For 7 crystals of space group P2_1/m that contain nitrogen I calculated the minimum direct gap, formation energy and lattice parameter b with r2SCAN, running the calculations in the unnamed code. The results are in the table that follows. Unlike the other columns, the mean atomic mass follows from the formula alone.

```
crystal   minimum direct gap (eV)  formation energy (eV/atom)   b (Å)  mean atomic mass (u)
Zr2N2O                       1.92                     -2.3066  3.4693                  45.3
YSc2N3                       0.41                     -2.0707  3.2778                  36.8
YAl2N3                       1.98                     -1.3975  3.0473                  30.8
Ba2ZnAsN                     0.97                     -0.9406  4.1896                  85.8
YGa2N3                       1.56                     -0.7387  3.1702                  45.1
Si2CN4                       2.77                     -0.5210  2.7627                  17.7
GeSn2N4                      0.98                      0.1244  3.3091                  52.3
```

On the whole, the mean atomic mass is higher where the lattice parameter b is larger, though not in every case. Zr2N2O and GeSn2N4 go against this: with 3.4693 Å against 3.3091 Å, Zr2N2O has the larger lattice parameter b, while its mean atomic mass (45.3 u) is lower than that of GeSn2N4 (52.3 u).